Computed minimum direct gaps of crystals that contain iron

VASP was used to compute the minimum direct gaps of 6 crystals that contain iron with HSE03. The table collects the results. The crystal structures were relaxed beforehand with a different method, PBE. The mean atomic mass is simply worked out from the chemical formula, not from the calculations. These are calculated results. They do not show whether all of the crystals can be made, and some of them exist only on paper.

```
crystal	minimum direct gap (eV)	mean atomic mass (u)
TiFe2PbO6 (R3)	2.39	46.28
ZrFe2PbO6 (R3)	2.57	50.61
HfFe2PbO6 (R3)	2.55	59.34
SrMg2FeH8 (P-3m1)	3.66	16.68
Mg2FeH6 (Fm-3m)	3.89	12.28
Fe2SnPbO6 (R3)	2.14	53.36
```

There is a clear trend. A larger minimum direct gap tends to come with a lower mean atomic mass. A few crystals may break it. The tendency does not hold for ZrFe2PbO6 and TiFe2PbO6. With 2.57 eV against 2.39 eV, ZrFe2PbO6 has the larger minimum direct gap, but with 50.61 u against 46.28 u, its mean atomic mass is higher.

Going down a group gives no clear trend in the minimum direct gap here: TiFe2PbO6 2.39 eV, ZrFe2PbO6 2.57 eV, HfFe2PbO6 2.55 eV. The minimum direct gap ranges from 2.14 eV for Fe2SnPbO6 up to 3.89 eV for Mg2FeH6.